Elastic constant C11 and elastic constant C13 calculated for crystals that contain magnesium

For 8 crystals that contain magnesium we calculated the elastic constant C11 and elastic constant C13 with SevenNet-0, using SevenNet. The results are collected in the table below. The mean atomic mass given in the table is derived from the composition alone and is not a result of the calculations.

<table>
<tr><th>crystal</th><th>structure</th><th>C11 (GPa)</th><th>mean atomic mass (u)</th><th>C13 (GPa)</th></tr>
<tr><td>CaLi2MgP2O8</td><td>P-3</td><td>145</td><td>19.16</td><td>51.50</td></tr>
<tr><td>MgZn4CdO6</td><td>R3</td><td>175</td><td>41.19</td><td>89.78</td></tr>
<tr><td>Ca3MgO4</td><td>P4/mmm</td><td>200</td><td>26.07</td><td>63.24</td></tr>
<tr><td>MgZn4CdO6</td><td>P3m1</td><td>174</td><td>41.19</td><td>82.09</td></tr>
<tr><td>MgCdTe2</td><td>P-4m2</td><td>54</td><td>97.98</td><td>31.75</td></tr>
<tr><td>MgZnSn2O6</td><td>R3</td><td>255</td><td>42.31</td><td>89.01</td></tr>
<tr><td>Mg2HgSn2S5</td><td>I4/mmm</td><td>96</td><td>64.69</td><td>34.58</td></tr>
<tr><td>MgSiO3</td><td>R-3</td><td>410</td><td>20.08</td><td>64.05</td></tr>
</table>

Crystals with a higher elastic constant C13 generally have a higher elastic constant C11 as well. MgZn4CdO6 (R3) and MgSiO3 depart from this pattern: with 89.78 GPa against 64.05 GPa, MgZn4CdO6 (R3) has the higher elastic constant C13, yet its elastic constant C11 of 175 GPa is lower than the 410 GPa found for MgSiO3. With elastic constants C13 of 63.24 GPa and 64.05 GPa, Ca3MgO4 and MgSiO3 are nearly matched, but the elastic constant C11 of Ca3MgO4 is 200 GPa and that of MgSiO3 is 410 GPa. The mean elastic constant C13 is 86.96 GPa for the 3 crystals that contain zinc and 49.02 GPa for those that do not. MgZn4CdO6 (R3) shows the highest elastic constant C13 (89.78 GPa) and MgCdTe2 the lowest (31.75 GPa).